**Fermi velocity, density and formation energy, computed for crystals that contain aluminium**

The table lists Fermi velocity, density and formation energy for 12 crystals that contain aluminium. All values were calculated at the LDA level with GPAW 26.7.0.

```
crystal   structure  mean Fermi velocity (×10⁵ m/s)  density (g/cm³)  formation energy (eV/atom)
ScAl3    Cu3Au type                            7.33            3.183                       -0.50
LiAlPI          R3m                            2.84            3.230                       -0.25
Li2AlAg     Heusler                           10.66            4.355                       -0.18
Al2Ni          Immm                            7.80            4.880                       -0.41
Al2Ni        I4/mmm                            8.13            4.882                       -0.41
Al2NiRu     Heusler                            4.63            7.293                       -0.68
Al3W         I4/mmm                            3.74            7.534                       -0.11
AlRh      NiAs type                            5.16            7.950                       -0.73
NbAlCo2      P4/mmm                            4.05            8.141                       -0.43
NbAlRu2      P4/mmm                            4.49            9.519                       -0.56
AlWMoC         P3m1                            3.54           10.459                       -0.10
AlAu2        I4/mmm                           11.64           14.629                       -0.38
```

There is no evident relation between Fermi velocity and density among these crystals. The largest value of density belongs to AlAu2 (14.629 g/cm³), the smallest to ScAl3 (3.183 g/cm³).